Crystals of space group P3m1: Debye temperature, elastic constant C33, mean nearest-neighbour distance and elastic constant C44

Calculations with MACE-MPA-0 in MACE 0.3.16 provide the Debye temperature, elastic constant C33, mean nearest-neighbour distance and elastic constant C44 of 10 crystals of space group P3m1, which are given in the table below.

```json
[
  {"crystal": "MgZrN2", "elastic Debye temperature (K)": 535.86, "C33 (GPa)": 284.31, "mean nearest-neighbour distance (Å)": 2.1097, "C44 (GPa)": 41.1},
  {"crystal": "ZrHfCN", "elastic Debye temperature (K)": 526.81, "C33 (GPa)": 488.81, "mean nearest-neighbour distance (Å)": 2.3048, "C44 (GPa)": 99.9},
  {"crystal": "TiMnAsP", "elastic Debye temperature (K)": 409.28, "C33 (GPa)": 132.51, "mean nearest-neighbour distance (Å)": 2.4474, "C44 (GPa)": 111.2},
  {"crystal": "Al6As3P2N", "elastic Debye temperature (K)": 363.45, "C33 (GPa)": 170.82, "mean nearest-neighbour distance (Å)": 2.2982, "C44 (GPa)": 34.9},
  {"crystal": "Al3InAs2N2", "elastic Debye temperature (K)": 332.11, "C33 (GPa)": 165.50, "mean nearest-neighbour distance (Å)": 2.0811, "C44 (GPa)": 30.1},
  {"crystal": "BaGaGeH", "elastic Debye temperature (K)": 266.50, "C33 (GPa)": 53.51, "mean nearest-neighbour distance (Å)": 2.1781, "C44 (GPa)": 32.2},
  {"crystal": "Mg3HgSeS3", "elastic Debye temperature (K)": 243.52, "C33 (GPa)": 80.48, "mean nearest-neighbour distance (Å)": 2.5102, "C44 (GPa)": 15.0},
  {"crystal": "GaIn3As4", "elastic Debye temperature (K)": 231.77, "C33 (GPa)": 108.79, "mean nearest-neighbour distance (Å)": 2.6114, "C44 (GPa)": 21.3},
  {"crystal": "LiInSe2", "elastic Debye temperature (K)": 185.45, "C33 (GPa)": 46.69, "mean nearest-neighbour distance (Å)": 2.5574, "C44 (GPa)": 9.0},
  {"crystal": "Ge2SnTeSe2", "elastic Debye temperature (K)": 170.23, "C33 (GPa)": 25.09, "mean nearest-neighbour distance (Å)": 2.7928, "C44 (GPa)": 13.8}
]
```

As the Debye temperature increases, the mean nearest-neighbour distance mostly decreases. Compare ZrHfCN with Al3InAs2N2. The Debye temperature is higher for ZrHfCN (526.81 K, against 332.11 K), while the mean nearest-neighbour distance of ZrHfCN is larger (2.3048 Å, against 2.0811 Å). A further exception is found when TiMnAsP is compared with BaGaGeH: TiMnAsP has the higher Debye temperature (409.28 K against 266.50 K), yet its mean nearest-neighbour distance is larger than that of BaGaGeH (2.4474 Å against 2.1781 Å). Calculations such as these say nothing about whether each crystal can be made, and some of the crystals exist only on paper.